Each row gives mean nearest-neighbour distance, formation energy, band gap and density for one of 14 crystals of space group Cm that contain oxygen. The numbers were calculated with PBEsol, using VASP 6.6.1.

```json
[
  {"crystal": "LaY2Al3O9", "mean nearest-neighbour distance (Å)": 1.90, "formation energy (eV/atom)": -3.1948, "band gap (eV)": 2.282, "density (g/cm³)": 5.00},
  {"crystal": "HfTi2NbO8", "mean nearest-neighbour distance (Å)": 1.90, "formation energy (eV/atom)": -3.1393, "band gap (eV)": 0.000, "density (g/cm³)": 5.29},
  {"crystal": "Li4VInO6", "mean nearest-neighbour distance (Å)": 1.81, "formation energy (eV/atom)": -2.1086, "band gap (eV)": 2.524, "density (g/cm³)": 3.47},
  {"crystal": "TiCrCO", "mean nearest-neighbour distance (Å)": 2.00, "formation energy (eV/atom)": -1.3295, "band gap (eV)": 0.000, "density (g/cm³)": 5.69},
  {"crystal": "Mn2SiTeO7", "mean nearest-neighbour distance (Å)": 1.81, "formation energy (eV/atom)": -1.7437, "band gap (eV)": 0.974, "density (g/cm³)": 4.82},
  {"crystal": "CdCo3O4", "mean nearest-neighbour distance (Å)": 1.95, "formation energy (eV/atom)": -0.6995, "band gap (eV)": 0.000, "density (g/cm³)": 6.09},
  {"crystal": "ZrHf2Pb3O9", "mean nearest-neighbour distance (Å)": 2.11, "formation energy (eV/atom)": -2.6320, "band gap (eV)": 2.959, "density (g/cm³)": 9.44},
  {"crystal": "Mg2Cd3O5", "mean nearest-neighbour distance (Å)": 2.04, "formation energy (eV/atom)": -1.6745, "band gap (eV)": 0.606, "density (g/cm³)": 5.39},
  {"crystal": "Sc2TiSnO7", "mean nearest-neighbour distance (Å)": 1.91, "formation energy (eV/atom)": -2.9291, "band gap (eV)": 4.080, "density (g/cm³)": 4.05},
  {"crystal": "CaVAsO6", "mean nearest-neighbour distance (Å)": 1.77, "formation energy (eV/atom)": -2.1975, "band gap (eV)": 2.235, "density (g/cm³)": 3.34},
  {"crystal": "NaLaZr2O6", "mean nearest-neighbour distance (Å)": 2.13, "formation energy (eV/atom)": -3.2577, "band gap (eV)": 3.385, "density (g/cm³)": 5.26},
  {"crystal": "CdCo4O5", "mean nearest-neighbour distance (Å)": 1.92, "formation energy (eV/atom)": -0.7203, "band gap (eV)": 0.000, "density (g/cm³)": 6.20},
  {"crystal": "La4SeS3O4", "mean nearest-neighbour distance (Å)": 2.30, "formation energy (eV/atom)": -2.7118, "band gap (eV)": 1.005, "density (g/cm³)": 5.73},
  {"crystal": "InBiO3", "mean nearest-neighbour distance (Å)": 2.10, "formation energy (eV/atom)": -1.4138, "band gap (eV)": 2.165, "density (g/cm³)": 7.74}
]
```

A higher density mostly goes with a larger mean nearest-neighbour distance here. An example against the trend: CdCo4O5 has a density of 6.20 g/cm³, NaLaZr2O6 one of 5.26 g/cm³. The mean nearest-neighbour distance of CdCo4O5 is 1.92 Å, which is smaller than 2.13 Å for NaLaZr2O6. Some of these crystals exist only on paper. Calculations of this kind do not tell us which ones can be made.